For 7 crystals of space group Fm-3m we calculated the band gaps with PBEsol+U in Quantum ESPRESSO, and the table collects those values. Just so it's clear, the relaxation of the structures was done earlier, with PBEsol. Unlike the other values, the mean atomic mass doesn't come from a calculation. The formula fixes it.

| crystal | band gap (eV) | mean atomic mass (u) |
|---|---|---|
| KLaTi2O6 | 1.97 | 37.0 |
| Sr2VGaO6 | 1.49 | 39.2 |
| Ba2HfTiO6 | 2.66 | 59.7 |
| Ba2NiWO6 | 2.82 | 61.3 |
| Ba2VGaO6 | 1.57 | 49.1 |
| BaSrHf2O6 | 3.73 | 67.8 |
| BaSrTi2O6 | 2.18 | 41.7 |

A crystal with a larger band gap here usually also has a higher mean atomic mass, though it isn't a strict rule. If you compare KLaTi2O6 with Sr2VGaO6, it goes against the trend. KLaTi2O6 has the larger band gap (1.97 eV against 1.49 eV), and still its mean atomic mass (37.0 u) is lower than that of Sr2VGaO6 (39.2 u). For band gap, the two ends are BaSrHf2O6 at 3.73 eV and Sr2VGaO6 at 1.49 eV.